Results for crystals of space group R-3: band gaps

We calculated the band gaps of 12 crystals of space group R-3 with LDA, using CP2K 2026.2, and collect the results here. The structures used here come from an earlier relaxation with PBE. The column with the mean atomic mass needs no calculation, since it follows from the formula.

```
crystal      mean atomic mass (u)  band gap (eV)
La3YO6                      60.16           3.78
MgTiO3                      24.03           3.46
Sc4Zr2TiO12                 31.69           2.95
MgSnO3                      38.20           2.36
La2TiPbO6                   62.89           2.11
TiSnO3                      42.91           1.54
TiMnO3                      30.16           1.33
AlCoO3                      26.78           1.01
AlFeO3                      26.16           0.91
CdSnO3                      55.82           0.72
Si                          28.09           0.00
Ge                          72.63           0.00
```

We see no clear trend linking the band gap to the mean atomic mass in this set.